Computed maximum gap near the Fermi level and defect formation energy for a set of point defects in crystals that contain zinc

Listed below are 9 point defects in crystals that contain zinc with their maximum gap near the Fermi level and defect formation energy. All values were computed with PBEsol using GPAW.

| crystal | crystal structure | defect | max. gap near the Fermi level (eV) | defect formation energy (eV) |
|---|---|---|---|---|
| Mg2ZnO3 | Immm | O vacancy (site 2 of 2), +1.5% biaxial strain in the (001) plane, cell of 29 atoms | 2.4 | 5.5 |
| Zn5CdO6 | R3 | O vacancy (site 3 of 4), cell of 23 atoms | 1.0 | 4.0 |
| ZnSe | I-4m2 | Zn interstitial, +1.2% biaxial strain in the (001) plane, cell of 33 atoms | 0.5 | 4.0 |
| MgZn2Te3 | P3m1 | Te vacancy (next to 1 Mg and 3 Zn), cell of 23 atoms | 1.3 | 3.2 |
| CaZn2P2 | P-3m1 | Zn vacancy, cell of 29 atoms | 0.7 | 2.3 |
| Zn3HgTe2Se2 | Pmm2 | Te vacancy (next to 2 Hg and 2 Zn), cell of 31 atoms | 1.0 | 1.4 |
| ZnHgS2 | Cm | S vacancy (next to 3 Hg and 1 Zn), +0.5% biaxial strain in the (10-10) plane, cell of 31 atoms | 1.5 | 0.8 |
| ZnCd3Te4 | P-43m | Cd-on-Zn antisite, cell of 32 atoms | 0.8 | 0.0 |
| MgZnO2 | P3m1 | Mg-on-Zn antisite, cell of 36 atoms | 1.9 | −2.4 |

The defect formation energy ranges from −2.4 eV for the Mg-on-Zn antisite in MgZnO2 to 5.5 eV for the O vacancy in Mg2ZnO3. No clear relation between maximum gap near the Fermi level and defect formation energy appears in this table.

Energies are for neutral defects. Atoms removed or added are exchanged with the pure elements.